Table of Poisson's ratio, shear modulus and bulk modulus for crystals that contain phosphorus

In this exercise we work with 17 crystals that contain phosphorus, whose Poisson's ratio, shear modulus and bulk modulus were computed at the PET-OMat-S level in UPET.

```
crystal          structure  Poisson's ratio  shear modulus (GPa)  bulk modulus (GPa)
LiFePO4                R-3           0.3689                 22.0                76.7
Pt4Bi5P3                R3           0.3419                 36.5               103.3
Ni2Sb2PCl             P2_1           0.3249                 31.6                79.7
TaP              rock salt           0.3217                 72.9               180.2
AlGa2BiP4               Pm           0.3164                 21.5                51.5
Fe2PI                P-6m2           0.3136                 23.0                54.1
Ta3Nb3P4N2              P1           0.2858                108.9               217.9
K2Na2PCl            Pmn2_1           0.2850                  6.7                13.3
Co2P          antifluorite           0.2814                112.4               219.6
In4SbAsP2             Pmm2           0.2738                 25.7                48.2
GaIn4P5                R3m           0.2684                 33.0                60.2
Al3BAsP3              Pmm2           0.2611                 50.9                89.7
Al7As6P                R3m           0.2531                 40.9                69.2
AlGaPN                Pmm2           0.2515                 65.8               110.7
Ga2InAsP2               Cc           0.2468                 38.6                63.4
Al2Ga2SbAs2P          Aem2           0.2463                 37.3                61.1
AlGa5As2P4              Cm           0.2366                 45.4                71.0
```

Of all entries, Co2P shows the highest bulk modulus (219.6 GPa), while K2Na2PCl shows the lowest (13.3 GPa). If the rows are compared pairwise, the one with the higher shear modulus usually also has the higher bulk modulus. Compare GaIn4P5 with LiFePO4. With 33.0 GPa against 22.0 GPa, GaIn4P5 has the higher shear modulus, and still its bulk modulus is lower: 60.2 GPa against 76.7 GPa.